**Computed Fermi velocity, lattice parameter a and maximum zone-centre phonon frequency without LO shift for a set of crystals of space group P-3m1**

We begin with a table of 9 crystals of space group P-3m1 and their Fermi velocity, lattice parameter a and maximum zone-centre phonon frequency without LO shift. The values come from calculations with revPBE, carried out in SIESTA 5.4.2.

```
crystal	mean Fermi velocity (×10⁵ m/s)	a (Å)	max. phonon at Γ, no LO shift (cm⁻¹)
Al2Cu	10.38	2.864	345
AlMoN2	6.26	2.862	693
Al2Ni	5.62	2.811	358
Al2Ru	4.93	2.889	343
VMoN2	4.69	2.826	605
CrMoN2	4.31	2.809	619
CoCu2	4.08	2.541	222
TiMoN2	3.55	2.880	581
RuMoN2	3.52	2.912	513
```

Among the crystals in the table, AlMoN2 has the highest maximum zone-centre phonon frequency without LO shift (693 cm⁻¹), and CoCu2 has the lowest maximum zone-centre phonon frequency without LO shift (222 cm⁻¹). The lattice parameter a and the maximum zone-centre phonon frequency without LO shift seem to vary independently of each other in this table. If we take the 5 crystals that contain molybdenum, their mean maximum zone-centre phonon frequency without LO shift is 602 cm⁻¹. For the remaining crystals it is 317 cm⁻¹. The lattice parameter a is almost the same for Al2Cu and AlMoN2, at 2.864 Å and 2.862 Å. Their maximum zone-centre phonon frequencies without LO shift, 345 cm⁻¹ and 693 cm⁻¹, differ clearly.